Each row is one of 8 crystals that contain silicon. The columns give the density and elastic constant C13. These were calculated in VASP with HSE06.

```
crystal	structure	density (g/cm³)	C13 (GPa)
SiO2	I-42d	2.1	17
MgSiP2	I-42d	2.3	67
Ga2SiSe	I-42d	4.4	43
SiSn	P6_3mc	4.5	27
CdSiAs2	I-42d	5.0	55
In2CdSiAs4	I-42m	5.3	47
ZrSiGeSnO8	I-4m2	5.4	152
SiGeSn2O8	I-4m2	5.9	153
```

The elastic constant C13 and the density tend to rise together. A higher elastic constant C13 mostly goes with a higher density. Compare MgSiP2 and SiSn. MgSiP2 has a higher elastic constant C13, 67 GPa against 27 GPa. Yet its density is lower, 2.3 g/cm³ against 4.5 g/cm³. The density is highest for SiGeSn2O8 (5.9 g/cm³) and lowest for SiO2 (2.1 g/cm³). These calculations do not show whether all of these crystals can be made. Some exist only on paper.